Crystals of space group P3m1: transverse speed of sound, bulk modulus and elastic constant C13

For 17 crystals of space group P3m1, the table gives the transverse speed of sound, bulk modulus and elastic constant C13 as obtained from EAM calculations carried out with LAMMPS 22 Jul 2025. The column with the mean atomic mass is taken from the formula of each crystal rather than computed.

| crystal | transverse speed of sound (km/s) | mean atomic mass (u) | bulk modulus (GPa) | C13 (GPa) |
|---|---|---|---|---|
| TiAlCu | 2.600 | 46.13 | 89 | 52 |
| AlCo2Cu | 2.284 | 52.10 | 90 | 51 |
| Fe2Co5Cu3 | 2.460 | 59.70 | 153 | 87 |
| CoNi2Cu | 2.775 | 59.97 | 149 | 74 |
| Co10NiAg | 2.550 | 62.99 | 169 | 111 |
| Fe2NiPd | 2.118 | 69.20 | 132 | 77 |
| Co5CuAg2 | 2.192 | 71.74 | 145 | 98 |
| Fe2Co7Pt | 2.241 | 71.93 | 174 | 118 |
| Co3NiCu8Ag4 | 1.880 | 73.46 | 127 | 91 |
| Ni3CuAg2 | 1.878 | 75.89 | 117 | 83 |
| CoCuAg | 2.037 | 76.78 | 134 | 94 |
| Fe3CoNiPt | 2.546 | 80.04 | 209 | 127 |
| CoNiCu3Pt | 2.112 | 83.89 | 148 | 89 |
| CuAg | 2.174 | 85.71 | 139 | 90 |
| Fe2Co5Pt3 | 2.051 | 99.16 | 190 | 139 |
| TiTaMo | 2.588 | 108.26 | 170 | 108 |
| Co3PdPt2 | 2.163 | 112.23 | 211 | 149 |

The elastic constant C13 ranges from 51 GPa for AlCo2Cu to 149 GPa for Co3PdPt2. As a rule, though not always, a crystal with a higher bulk modulus also has a higher elastic constant C13. CoNi2Cu and Co3NiCu8Ag4 go against this trend. CoNi2Cu has the higher bulk modulus of the two (149 GPa against 127 GPa), yet its elastic constant C13, 74 GPa, is lower than that of Co3NiCu8Ag4, 91 GPa. One more exception involves Fe2Co5Cu3 and CoCuAg. If we compare the two, the bulk modulus of Fe2Co5Cu3 is higher, 153 GPa against 134 GPa. Its elastic constant C13, however, is lower: 87 GPa for Fe2Co5Cu3 and 94 GPa for CoCuAg. Taking the 5 crystals that contain platinum as one group and the rest as another, the mean elastic constant C13 comes to 124 GPa and 85 GPa.